Listed below are 6 crystals of space group I4/mmm together with their density of states near the Fermi level and Fermi velocity, each obtained from an MS2 calculation in GPAW. The geometries used here are not relaxed with the same method as the properties. They come from an earlier relaxation with PBE.

| crystal | DOS within 0.2 eV of the Fermi level (states/eV per atom) | mean Fermi velocity (×10⁵ m/s) |
|---|---|---|
| In | 0.46 | 14.9 |
| MgIn3 | 0.43 | 12.4 |
| YAg2 | 0.40 | 5.7 |
| YC2 | 0.40 | 6.0 |
| YAu2 | 0.36 | 6.4 |
| WGe2 | 0.29 | 4.6 |

The Fermi velocity ranges from 4.6 ×10⁵ m/s for WGe2 up to 14.9 ×10⁵ m/s for In. As a rule, though not without exceptions, the crystals with a higher density of states near the Fermi level are also those with a higher Fermi velocity. An exception is YAg2 compared with YAu2: although the density of states near the Fermi level of YAg2 is higher (0.40 states/eV per atom against 0.36 states/eV per atom), its Fermi velocity is lower (5.7 ×10⁵ m/s against 6.4 ×10⁵ m/s). A mean Fermi velocity of 6.0 ×10⁵ m/s is found for the 3 crystals that contain yttrium, and one of 10.6 ×10⁵ m/s for those that do not.